# Films that contain germanium: work function and mean nearest-neighbour distance

We ran r2SCAN in the unnamed plane-wave code on 15 films that contain germanium. What came out is the work function and mean nearest-neighbour distance you see in the table.

```
crystal	crystal structure	film	work function (eV)	mean nearest-neighbour distance (Å)
GeN2(110)	Pa-3	8.3 Å	5.151	1.58
Si13Ge2C5(11-20)	–	8 Å, Ge at the surface	4.561	2.00
Si2Ge3C(100)	Imm2	5.5 Å	5.089	2.06
Ni3SiGe2(001)	–	9 Å, Si at the surface	4.434	2.29
CoGe(110)	C2/m	10.6 Å	4.835	2.33
LaCo2Ge2(100)	I4/mmm	8.0 Å	4.067	2.43
Ti2Pt6Si3Ge(100)	–	8 Å, Ti at the surface	4.611	2.47
Si3Ge6SnPb2(10-10)	P31m	18.7 Å	4.126	2.50
ReGe2(100)	C2/m	16.0 Å	4.711	2.53
Y2Ni2Ge(100)	Immm	6.1 Å	3.427	2.55
Hf2Ti2Si6GeSn(100)	–	9 Å, Sn at the surface	4.095	2.56
CaSiGe(11-20)	R3m	7.8 Å	3.191	2.58
ScZrGa2Ge2(010)	Amm2	7.7 Å	4.114	2.73
ThGe2(001)	–	10 Å, Th at the surface	3.542	2.74
AuGe2Sn2(010)	–	12 Å, Ge at the surface	4.318	2.75
```

For the mean nearest-neighbour distance, the two ends are AuGe2Sn2(010) at 2.75 Å and GeN2(110) at 1.58 Å. The work function and the mean nearest-neighbour distance mostly pull in opposite directions. The crystals with the larger work function tend to have the smaller mean nearest-neighbour distance. Here's an exception. The work function of AuGe2Sn2(010), 4.318 eV, is larger than the 3.427 eV of Y2Ni2Ge(100). Even so, the mean nearest-neighbour distance of AuGe2Sn2(010) is larger: 2.75 Å, where Y2Ni2Ge(100) has 2.55 Å. The work function of GeN2(110) is 5.151 eV. For Si2Ge3C(100) it's 5.089 eV. Almost the same. But the mean nearest-neighbour distance is 1.58 Å for one and 2.06 Å for the other.